The table lists the outward shift of the neighbours, maximum shift of a host atom and defect formation energy of 11 boron vacancies in crystals that contain boron, calculated with PET-MAD-S 1.6 in UPET.

\begin{tabular}{lrrrrr}
\hline
crystal & crystal structure & defect & mean outward shift of neighbours (Å) & max. shift of a host atom (Å) & defect formation energy (eV) \\
\hline
OsB2 & Pmmn & B vacancy, cell of 23 atoms & -0.064 & 0.08 & 1.420 \\
LaB6 & Pm-3m & B vacancy, cell of 27 atoms & 0.021 & 0.12 & 2.427 \\
LiGeB4 & Pmmm & B vacancy (site 2 of 2), cell of 23 atoms & 0.191 & 0.23 & 1.532 \\
WB2 & P6\_3/mmc & B vacancy (site 1 of 3), cell of 47 atoms & 0.010 & 0.04 & 2.585 \\
ScNbB2 & Pmn2\_1 & B vacancy (site 2 of 2), cell of 31 atoms & 0.166 & 0.17 & 2.915 \\
TaWB2 & R-3m & B vacancy, cell of 27 atoms & 0.037 & 0.06 & 0.527 \\
Ga3BSbP3 & P3m1 & B vacancy, cell of 31 atoms & -0.239 & 1.70 & -1.478 \\
AlRe2B2 & Cmmm & B vacancy, cell of 24 atoms & -0.121 & 0.12 & -0.851 \\
ThTiB4 & Cmmm & B vacancy (site 1 of 3), cell of 23 atoms & 0.192 & 0.24 & 2.877 \\
NbB2 & P6/mmm & B vacancy, cell of 23 atoms & 0.034 & 0.04 & -0.652 \\
GaB2As3 & Imm2 & B vacancy, cell of 29 atoms & -0.010 & 0.14 & 2.489 \\
\hline
\end{tabular}

Across the table, the maximum shift of a host atom and the outward shift of the neighbours vary without a clear connection. Each defect is neutral, and its energy counts atoms as exchanged with the pure elements.